**Defect formation energy and outward shift of the neighbours for a set of point defects in crystals that contain palladium**

Calculations with PET-OMAD-S in UPET were carried out for 7 point defects in crystals that contain palladium, and the resulting defect formation energy and outward shift of the neighbours are collected in the table.

| crystal | crystal structure | defect | defect formation energy (eV) | mean outward shift of neighbours (Å) |
|---|---|---|---|---|
| Pd5PtSi3 | Amm2 | Si-on-Pd antisite (site 2 of 3), cell of 27 atoms | 2.28 | 0.13 |
| AuPd2Te6 | P-31m | Pd-on-Te antisite, cell of 27 atoms | 0.32 | −0.07 |
| ZnPd | R-3m | Zn-on-Pd antisite, cell of 32 atoms | 1.43 | −0.01 |
| CuPd7 | Fm-3m | Pd vacancy (next to 12 Pd), cell of 31 atoms | 1.49 | −0.05 |
| Pd3Bi2S2 | R-3m | Pd vacancy, cell of 27 atoms | 0.27 | −0.21 |
| SrPd2 | cubic Laves | Pd vacancy, cell of 23 atoms | 0.80 | 0.02 |
| CaPd2P2 | I4/mmm | Pd vacancy, cell of 24 atoms | 1.02 | −0.03 |

Of all entries, the Si-on-Pd antisite in Pd5PtSi3 has the largest outward shift of the neighbours, at 0.13 Å, while the Pd vacancy in Pd3Bi2S2 has the smallest outward shift of the neighbours, at −0.21 Å. Where a crystal has a larger outward shift of the neighbours than another, its defect formation energy is in most cases higher as well. A counterexample is given by the Pd vacancy in SrPd2 and the Pd vacancy in CuPd7. Although the Pd vacancy in SrPd2 has the larger outward shift of the neighbours (0.02 Å against −0.05 Å), a lower defect formation energy is obtained for it (0.80 eV against 1.49 eV). Neutral defects are assumed throughout, and atoms added or removed are exchanged with the pure elements.